We calculated the density and mean nearest-neighbour distance of 12 crystals that contain sulfur with PBEsol in VASP. The table collects the results. The mean atomic mass follows from the formula and is not a calculated result.

```
crystal       structure  density (g/cm³)  mean nearest-neighbour distance (Å)  mean atomic mass (u)
SnS2             I4/mcm             4.67                               2.3805                 60.94
ZnCdCu4Sn2S8      P-42m             4.78                               2.3178                 57.87
CdGeS2               Pm             5.24                               2.5076                 62.29
Sn2SeS             R-3m             5.80                               2.9010                 87.11
Ag3AuS2            Ibam             7.82                               2.3921                 97.45
CaW2PbS6         P4/mmm             6.49                               2.5141                 80.73
TaVS5                Pm             4.65                               2.2825                 56.03
Zn3BeS4            P3m1             3.85                               2.2356                 41.67
BeCd2SeS2          P3m1             4.71                               2.3327                 62.82
Sr2HfSnS6         P-3m1             4.66                               2.6498                 66.48
Cu2SeS             P3m1             5.62                               2.2699                 59.53
TaInSeS            Pmm2             7.78                               2.5883                101.70
```

Among these crystals, Ag3AuS2 has the highest density, at 7.82 g/cm³, and Zn3BeS4 the lowest density, at 3.85 g/cm³. The crystals with a higher mean atomic mass mostly also have a higher density.

Against this tendency, Sr2HfSnS6 has a higher mean atomic mass than Cu2SeS (66.48 u and 59.53 u) and still a lower density (4.66 g/cm³ and 5.62 g/cm³). Sr2HfSnS6 is less dense than Cu2SeS despite its heavier atoms because they take up more room, 23.7 Å³ per atom against 17.6 Å³.